I calculated the mean nearest-neighbour distance and maximum atomic spin moment of 14 films that contain germanium with PBEsol in Quantum ESPRESSO 7.5. The results are in the table.

| crystal | crystal structure | film | mean nearest-neighbour distance (Å) | max. spin moment of an atom (μB) |
|---|---|---|---|---|
| MgMnGe(100) | P4/nmm | 5.7 Å | 2.53 | 2.75 |
| CrAl2FeGe2(001) | P-4m2 | 17.2 Å | 2.51 | 1.80 |
| TiTaSiGe(11-20) | – | 7 Å, Ge at the surface | 2.50 | 0.16 |
| Fe3Ge(111) | Cu3Au type | 8.3 Å | 2.49 | 2.32 |
| MnAlGe(100) | P4/nmm | 5.8 Å | 2.48 | 2.41 |
| Al2Ni9Ge(0001) | P-3m1 | 6.1 Å | 2.45 | 0.24 |
| LaCoAgGe2(100) | I-4m2 | 4.2 Å | 2.43 | 0.00 |
| LiFe6Ge4(0001) | R-3m | 19.2 Å | 2.43 | 2.00 |
| MnNi2Ge(110) | Heusler | 6.1 Å | 2.42 | 3.58 |
| MnCoGe(11-20) | P6_3/mmc | 6.0 Å | 2.40 | 2.85 |
| MnGe(001) | P2_13 | 4.7 Å | 2.38 | 2.70 |
| CoRuSiGe(100) | P2_1 | 4.6 Å | 2.37 | 0.44 |
| Mn3Ge(111) | Cu3Au type | 4.1 Å | 2.35 | 0.86 |
| VNi4Si2Ge(100) | – | 9 Å, V at the surface | 2.32 | 1.54 |

Of the crystals in the table, MnNi2Ge(110) has the largest maximum atomic spin moment, 3.58 μB, and LaCoAgGe2(100) the smallest maximum atomic spin moment, 0.00 μB. I see no clear link between the mean nearest-neighbour distance and the maximum atomic spin moment here. For the 6 crystals that contain manganese, the maximum atomic spin moment averages 2.52 μB. The remaining crystals average 1.06 μB.